Computed values for crystals that contain hydrogen: elastic constant C11, Poisson's ratio and mean nearest-neighbour distance

For 13 crystals that contain hydrogen I ran PET-MAD-S 1.6 calculations in UPET. The table shows the resulting elastic constant C11, Poisson's ratio and mean nearest-neighbour distance.

```
crystal  structure  C11 (GPa)  Poisson's ratio  mean nearest-neighbour distance (Å)
YH2       fluorite        116            0.228                                 2.26
InBH4S       F-43m         60            0.484                                 1.65
KHCl2       I4/mcm         36            0.264                                 1.98
LiH      rock salt         77            0.087                                 2.00
ScH2F       P4/mmm        116            0.295                                 1.96
CsRbH2        R-3m         22            0.153                                 3.05
MoH2      fluorite        356            0.263                                 1.90
PdSnH6         R-3         55            0.263                                 1.72
Na2HCl        R-3m         41            0.244                                 2.60
InH2F       P4/mmm        132            0.314                                 1.94
YZrHCl         R3m        111            0.263                                 2.44
Sr2ZnH6     I4/mmm         85            0.231                                 2.06
KHBr2       I4/mcm         29            0.255                                 2.13
```

Crystals with a higher Poisson's ratio mostly have a smaller mean nearest-neighbour distance, though not in every case. One case that doesn't fit is Na2HCl compared with LiH. The Poisson's ratio of Na2HCl is 0.244 and that of LiH is 0.087, but the mean nearest-neighbour distance of Na2HCl (2.60 Å) is larger than the 2.00 Å of LiH. InBH4S has the highest Poisson's ratio in the table at 0.484, and LiH has the lowest Poisson's ratio at 0.087.